## Change in volume per atom and distance to the site's neighbours across a set of lead-doped crystals

We start from 10 lead-doped crystals. For each of them the table gives the change in volume per atom and distance to the site's neighbours, calculated at the GFN1-xTB level with tblite.

| crystal | crystal structure | defect | change in volume (%) | mean distance to neighbours (Å) |
|---|---|---|---|---|
| SiGe | R3m | Pb-doped, cell of 42 atoms | 1.32 | 2.7028 |
| GaB4P2N3 | R3m | Pb-doped, cell of 40 atoms | 3.12 | 2.1919 |
| In6SbP5 | Pm | Pb-doped, cell of 24 atoms | 1.43 | 2.6437 |
| LiCdC12 | P6/mmm | Pb-doped, cell of 56 atoms | −1.05 | 3.5875 |
| In4AsP3 | R3m | Pb-doped, cell of 32 atoms | 1.23 | 2.6368 |
| Ga8SbAs7 | R3m | Pb-doped, cell of 48 atoms | 1.58 | 2.7949 |
| Al2In3As5 | R3m | Pb-doped, cell of 40 atoms | 1.09 | 2.7295 |
| Ag4Br3Cl | Pm-3m | Pb-doped, cell of 32 atoms | 1.59 | 2.9046 |
| AlInP2 | Cm | Pb-doped, cell of 32 atoms | 2.34 | 2.6498 |
| GaAlAs2 | Cm | Pb-doped, cell of 24 atoms | 2.80 | 2.7972 |

Sorting the crystals by distance to the site's neighbours does not bring any order into the change in volume per atom. Of the crystals in the table, Pb-doped LiCdC12 has the largest distance to the site's neighbours, 3.5875 Å, and Pb-doped GaB4P2N3 has the smallest, 2.1919 Å.